Calculated minimum direct gap, effective electron mass and effective hole mass of crystals that contain chlorine

Calculations with r2SCAN in VASP provide the minimum direct gap, effective electron mass and effective hole mass of 11 crystals that contain chlorine, which are set out in the table below. The crystal structures used in these calculations had previously been relaxed with PBEsol.

```
crystal,structure,minimum direct gap (eV),electron mass (mₑ),hole mass (mₑ)
Li5AgCl6,P-3m1,4.151,0.814,3.617
CoAgAsCl,R3m,0.949,0.503,3.275
AlCuCl4,P-42c,3.263,0.410,2.816
LiClO3,Pnma,5.355,2.334,2.328
NaLiCl2,P4/mmm,6.500,0.438,1.230
LiInTl2Cl6,P4/mmm,2.129,0.600,1.173
CuAgCl2,R-3m,0.654,0.287,0.998
NaAgCl2,P4/mmm,3.992,0.321,0.685
In2BrCl,Amm2,1.413,0.230,0.269
CsPbBrCl2,P4/mmm,2.014,0.223,0.186
Cs2Ge2I3Cl3,P-4m2,0.509,0.116,0.048
```

On the whole, crystals with a larger effective electron mass also tend to have a larger minimum direct gap, although the tendency is not without exceptions. The comparison between CoAgAsCl and NaAgCl2 does not fit this picture. The effective electron mass of CoAgAsCl is 0.503 mₑ, larger than the 0.321 mₑ of NaAgCl2, but the minimum direct gap of CoAgAsCl is smaller, at 0.949 eV compared with 3.992 eV.